The entries in the table are the surface energy and work function of 13 films with (100) faces that contain carbon, computed with PBEsol in VASP.

| crystal | crystal structure | film | surface energy (J/m²) | work function (eV) |
|---|---|---|---|---|
| YNi2B2C(100) | I4/mmm | 5.3 Å | 2.44 | 4.148 |
| Hf3C2N(100) | C2/m | 20.5 Å | 1.76 | 3.117 |
| Si3Sn2C(100) | Imm2 | 11.2 Å | 0.60 | 4.640 |
| Si3GeC2(100) | I-4m2 | 9.7 Å | 1.18 | 4.502 |
| Nb2C(100) | Pnma | 21.7 Å | 3.42 | 3.344 |
| Ta2CN(100) | Imm2 | 4.5 Å | 3.24 | 4.218 |
| Hf4TiC5(100) | C2/m | 18.6 Å | 4.27 | 3.797 |
| WMo3C4(100) | Imm2 | 7.2 Å | 3.82 | 4.429 |
| LaC2(100) | I4/mmm | 7.8 Å | 1.17 | 2.886 |
| Ge3C(100) | P-4m2 | 16.3 Å | 0.63 | 4.396 |
| Si2GeSnC2(100) | I-4m2 | 6.9 Å | 1.34 | 4.615 |
| Ti8CN3(100) | Cmmm | 7.0 Å | 2.62 | 3.525 |
| Ti2BC(100) | P2_1/m | 13.1 Å | 1.82 | 3.215 |

The work function ranges from 2.886 eV for LaC2(100) to 4.640 eV for Si3Sn2C(100). Between the surface energy and the work function there is no clear relation in this table. The mean work function is 4.586 eV for the 3 crystals that contain silicon and 3.708 eV for all other crystals in the table.